## Worked example: band gap and mean nearest-neighbour distance of crystals that contain caesium

For this exercise we take 10 crystals that contain caesium and tabulate their band gap and mean nearest-neighbour distance, values that were calculated with PBE using GPAW 26.7.0. The mean atomic mass is simply obtained from the formula of each crystal, not from the calculations.

```
crystal      structure  band gap (eV)  mean nearest-neighbour distance (Å)  mean atomic mass (u)
Cs2PtI6          Fm-3m          0.618                                3.042                   136
Cs2PdI6         I4/mmm          0.540                                3.028                   126
Cs2InAgI6        Fm-3m          0.000                                3.242                   125
Cs2HgO2         I4/mmm          2.141                                2.363                   100
Cs4NF             C2/m          0.000                                2.945                    94
CsSnBrCl2       P4/mmm          0.643                                3.068                    80
CsAlBr4           Pnma          4.217                                2.590                    80
Cs2Rb2Se3S3         Cm          0.995                                2.739                    77
Cs2CdCl4        I4/mmm          3.141                                2.891                    74
CsLiCl2         P4/nmm          5.068                                2.708                    53
```

The crystals Cs2Rb2Se3S3 and CsLiCl2 have nearly the same mean nearest-neighbour distance, 2.739 Å and 2.708 Å, yet their band gap differs clearly: 0.995 eV against 5.068 eV. If we order the crystals by mean nearest-neighbour distance, the band gap mostly decreases along the list, so a larger mean nearest-neighbour distance tends to come with a smaller band gap. One exception is CsSnBrCl2 compared with Cs4NF. Its mean nearest-neighbour distance of 3.068 Å exceeds the 2.945 Å of Cs4NF, while its band gap of 0.643 eV is larger than the 0.000 eV of Cs4NF.